This table gives calculated values of volumes per atom for 15 crystals that contain magnesium. The calculations were done with SevenNet-l3i5 in SevenNet. The mean atomic mass is fixed by the formula alone, so it does not depend on the calculations.

| crystal | structure | mean atomic mass (u) | volume per atom (Å³) |
|---|---|---|---|
| Li2MgMn3O8 | R-3m | 23.6 | 10.4 |
| Mg2ZnAl2Si3N8 | Pm | 22.8 | 10.8 |
| Mg3SiO5 | R3m | 20.1 | 11.1 |
| MgGeO3 | Cm | 29.0 | 11.3 |
| MgTiO3 | cubic perovskite | 24.0 | 11.3 |
| MgZn3O4 | R3m | 35.6 | 12.4 |
| MgZn4O5 | I-4 | 36.6 | 12.4 |
| MgCd3Sn2O8 | Pm | 51.9 | 12.8 |
| Sr2MgMoO6 | Fm-3m | 39.1 | 12.8 |
| Mg2PdPt | Heusler | 87.5 | 16.1 |
| MgIr2Sn | Heusler | 131.9 | 16.1 |
| LiMgPtSn | F-43m | 86.3 | 17.2 |
| MgZn3S4 | P3m1 | 43.6 | 20.9 |
| Mg2Sn | P6_3/mmc | 55.8 | 23.2 |
| MgZn2Cd2Te5 | Imm2 | 101.8 | 33.2 |

As a rule, crystals with a larger volume per atom also have a higher mean atomic mass, though there are exceptions. Compared with MgIr2Sn, Mg2Sn has the larger volume per atom (23.2 Å³ against 16.1 Å³), yet its mean atomic mass of 55.8 u is lower than the 131.9 u of MgIr2Sn. We see this again for MgZn3S4 and Mg2PdPt. Here MgZn3S4 has the larger volume per atom, 20.9 Å³ compared with 16.1 Å³ for Mg2PdPt. Even so, its mean atomic mass is lower, at 43.6 u as opposed to 87.5 u. The volume per atom ranges from 10.4 Å³ for Li2MgMn3O8 up to 33.2 Å³ for MgZn2Cd2Te5.